## Table of density of states near the Fermi level, net spin moment per atom and degree of spin polarisation near the Fermi level, crystals that contain platinum

Below are 8 crystals that contain platinum with their density of states near the Fermi level, net spin moment per atom and degree of spin polarisation near the Fermi level. Each value was computed in Quantum ESPRESSO 7.5 at the revPBE level. Structures come from an earlier relaxation with PBEsol.

```
crystal     structure  DOS within 0.2 eV of the Fermi level (states/eV per atom)  net moment per atom (μB)  degree of spin polarisation (%)
CoNi2Pt          Pmmm                                                        1.2                       0.9                               68
CoPt5Si2Ge       Amm2                                                        0.5                       0.0                               25
Co3Pt2Re3       P-6m2                                                        1.0                       0.4                               14
Mn2Ni5Pt         Pmmm                                                        1.0                       1.2                               11
CoCu2Pt          Pmmm                                                        1.1                       0.5                               72
FeNi2Pt          Cmmm                                                        1.0                       1.1                               61
FeNiPt2         P-6m2                                                        1.1                       1.0                               61
Ni2PdPt          Cmmm                                                        1.5                       0.5                               66
```

No clear trend links the net spin moment per atom to the density of states near the Fermi level here. The net spin moment per atom is largest for Mn2Ni5Pt and smallest for CoPt5Si2Ge. The two values are 1.2 μB and 0.0 μB. Split the table by whether the crystals contain nickel. The 5 that do have a mean net spin moment per atom of 0.9 μB. The others have 0.3 μB.